Calculations with PBE+D3(BJ) in GPAW gave the mean nearest-neighbour distance and density of states near the Fermi level shown below for 11 crystals of space group I4/mmm. The mean atomic mass is not a calculated result. It follows from the chemical formula.

```json
[
  {"crystal": "CrN", "mean nearest-neighbour distance (Å)": 1.920, "mean atomic mass (u)": 33, "DOS within 0.2 eV of the Fermi level (states/eV per atom)": 0.6},
  {"crystal": "PtPb2", "mean nearest-neighbour distance (Å)": 2.955, "mean atomic mass (u)": 203, "DOS within 0.2 eV of the Fermi level (states/eV per atom)": 0.6},
  {"crystal": "LaAl4", "mean nearest-neighbour distance (Å)": 2.726, "mean atomic mass (u)": 49, "DOS within 0.2 eV of the Fermi level (states/eV per atom)": 0.5},
  {"crystal": "KZn2Al2", "mean nearest-neighbour distance (Å)": 2.769, "mean atomic mass (u)": 45, "DOS within 0.2 eV of the Fermi level (states/eV per atom)": 0.5},
  {"crystal": "NbAs2", "mean nearest-neighbour distance (Å)": 2.750, "mean atomic mass (u)": 81, "DOS within 0.2 eV of the Fermi level (states/eV per atom)": 0.5},
  {"crystal": "PtAs2", "mean nearest-neighbour distance (Å)": 2.711, "mean atomic mass (u)": 115, "DOS within 0.2 eV of the Fermi level (states/eV per atom)": 0.5},
  {"crystal": "TaAs2", "mean nearest-neighbour distance (Å)": 2.762, "mean atomic mass (u)": 110, "DOS within 0.2 eV of the Fermi level (states/eV per atom)": 0.4},
  {"crystal": "PtBi2", "mean nearest-neighbour distance (Å)": 2.968, "mean atomic mass (u)": 204, "DOS within 0.2 eV of the Fermi level (states/eV per atom)": 0.4},
  {"crystal": "PtSb2", "mean nearest-neighbour distance (Å)": 2.878, "mean atomic mass (u)": 146, "DOS within 0.2 eV of the Fermi level (states/eV per atom)": 0.4},
  {"crystal": "WN", "mean nearest-neighbour distance (Å)": 2.080, "mean atomic mass (u)": 99, "DOS within 0.2 eV of the Fermi level (states/eV per atom)": 0.4},
  {"crystal": "Sn2CS2", "mean nearest-neighbour distance (Å)": 2.370, "mean atomic mass (u)": 63, "DOS within 0.2 eV of the Fermi level (states/eV per atom)": 0.3}
]
```

Most crystals with a higher mean atomic mass also show a larger mean nearest-neighbour distance. One exception is PtAs2 against KZn2Al2: PtAs2 has the higher mean atomic mass (115 u against 45 u), yet its mean nearest-neighbour distance is smaller (2.711 Å against 2.769 Å). For PtAs2 2.711 Å, PtSb2 2.878 Å, PtBi2 2.968 Å, where one element moves down its group, each step raises the mean nearest-neighbour distance. PtBi2 has the largest mean nearest-neighbour distance in the table, 2.968 Å, and CrN the smallest, 1.920 Å.